This entry records band gaps of 12 crystals that contain oxygen. The values were calculated with GLLB-SC, using GPAW 26.7.0. The crystal structures had been relaxed with LDA beforehand. Unlike the other columns, the mean atomic mass followed directly from the formula.

```json
[
  {"crystal": "HfO2 (rutile)", "band gap (eV)": 7.087, "mean atomic mass (u)": 70.2},
  {"crystal": "Ba2TiSnO6 (Fm-3m)", "band gap (eV)": 5.406, "mean atomic mass (u)": 53.7},
  {"crystal": "BaSrZrSnO6 (F-43m)", "band gap (eV)": 7.499, "mean atomic mass (u)": 53.1},
  {"crystal": "Zr2HfTiO8 (Pmm2)", "band gap (eV)": 4.841, "mean atomic mass (u)": 44.7},
  {"crystal": "ZnO (P4_2/mnm)", "band gap (eV)": 2.403, "mean atomic mass (u)": 40.7},
  {"crystal": "HfSi2O6 (C222)", "band gap (eV)": 9.305, "mean atomic mass (u)": 36.7},
  {"crystal": "ZrTiO4 (I-4m2)", "band gap (eV)": 4.494, "mean atomic mass (u)": 33.8},
  {"crystal": "MgGa2O4 (spinel)", "band gap (eV)": 6.389, "mean atomic mass (u)": 32.5},
  {"crystal": "TiO2 (Fd-3m)", "band gap (eV)": 5.864, "mean atomic mass (u)": 26.6},
  {"crystal": "TiO2 (P4_2/mnm)", "band gap (eV)": 3.874, "mean atomic mass (u)": 26.6},
  {"crystal": "SiO2 (P4_12_12)", "band gap (eV)": 9.984, "mean atomic mass (u)": 20.0},
  {"crystal": "SiO2 (rutile)", "band gap (eV)": 8.973, "mean atomic mass (u)": 20.0}
]
```

Across these crystals, the mean atomic mass showed no clear dependence on the band gap. Of the crystals listed, 3 contain silicon. Their mean band gap was 9.421 eV, that of the others 5.317 eV. Of the crystals listed, SiO2 (P4_12_12) had the largest band gap, 9.984 eV, and ZnO the smallest band gap, 2.403 eV.